For 7 crystals of space group C2/m, the formation energy and volume per atom were calculated with PBE+U using VASP 6.6.1, and the results are given below.

| crystal | formation energy (eV/atom) | volume per atom (Å³) |
|---|---|---|
| K3GdO3 | -2.199 | 23.06 |
| Li3V2CrO6 | -2.470 | 9.34 |
| FeAgS2O8 | -1.665 | 14.00 |
| CoPb2As2O8 | -1.657 | 16.72 |
| FeSn3O2F10 | -2.533 | 13.53 |
| Rb2LiNi3F12 | -2.370 | 14.21 |
| Li3V6O13 | -2.419 | 11.09 |

Crystals with a higher formation energy mostly have a larger volume per atom as well. Compare Li3V2CrO6 and FeSn3O2F10: the formation energy is -2.470 eV/atom for Li3V2CrO6 and -2.533 eV/atom for FeSn3O2F10, while the volume per atom is 9.34 Å³ and 13.53 Å³. So the crystal with the higher formation energy here has the smaller volume per atom. The volume per atom is largest for K3GdO3 (23.06 Å³) and smallest for Li3V2CrO6 (9.34 Å³). Splitting the table gives a mean volume per atom of 11.55 Å³ for the 3 crystals that contain lithium and 16.83 Å³ for all others.